## Crystals of space group F-43m and their calculated mean nearest-neighbour distance, density and band gap

Calculated values of the mean nearest-neighbour distance, density and band gap for 7 crystals of space group F-43m are summarized below. The calculations used vdW-DF3-opt1 as implemented in Quantum ESPRESSO. The mean atomic mass is given for reference and follows from the formula, not from the calculations.

| crystal | mean atomic mass (u) | mean nearest-neighbour distance (Å) | density (g/cm³) | band gap (eV) |
|---|---|---|---|---|
| HfMnIrGe | 124.57 | 2.663 | 14.233 | 0.0 |
| HfAl2Ru | 83.38 | 2.727 | 8.869 | 0.0 |
| ZrTaV4 | 79.32 | 2.675 | 8.627 | 0.0 |
| ZrAl2Ru | 61.56 | 2.736 | 6.482 | 0.3 |
| TiAl2Ru | 50.73 | 2.644 | 5.922 | 0.4 |
| Cu8SeO3 | 52.94 | 1.883 | 5.856 | 0.8 |
| Cu8Se3O | 63.44 | 2.067 | 5.234 | 1.2 |

The band gap falls steadily through the series TiAl2Ru 0.4 eV, ZrAl2Ru 0.3 eV, HfAl2Ru 0.0 eV, in which one element moves down its group. The density and the band gap broadly move in opposite directions: a higher density usually goes with a smaller band gap.